# Computed mean nearest-neighbour distance, lattice parameter c and Young's modulus of crystals of the NiAs type

For 11 crystals of the NiAs type, PET-OMat-S calculations in UPET yield the mean nearest-neighbour distance, lattice parameter c and Young's modulus shown in the table. Unlike the other columns, the mean atomic mass follows from the formula rather than from the calculations.

```
crystal  mean nearest-neighbour distance (Å)  c (Å)  Young's modulus (GPa)  mean atomic mass (u)
MoC                                   2.2058  5.701                 541.13                 53.98
MoP                                   2.4634  6.455                 319.29                 63.46
HfSe                                  2.7369  7.518                 224.54                128.73
YSb                                   3.1402  7.492                  86.90                105.33
NiGe                                  2.4362  4.937                  79.63                 65.66
PtPb                                  2.8294  5.526                  62.49                201.14
SmTe                                  3.1667  7.710                  61.13                138.98
MgTe                                  2.9876  6.887                  56.29                 75.95
InTe                                  3.1613  7.566                  44.52                121.21
AuSi                                  2.6486  5.676                  25.21                112.53
InBi                                  3.1775  7.583                  17.38                161.90
```

MoC has the highest Young's modulus in the table, at 541.13 GPa, and InBi the lowest, at 17.38 GPa. The Young's modulus and the mean nearest-neighbour distance mostly move in opposite directions across the table. One exception is YSb compared with AuSi. Its Young's modulus is higher (86.90 GPa against 25.21 GPa), while its mean nearest-neighbour distance is larger (3.1402 Å against 2.6486 Å).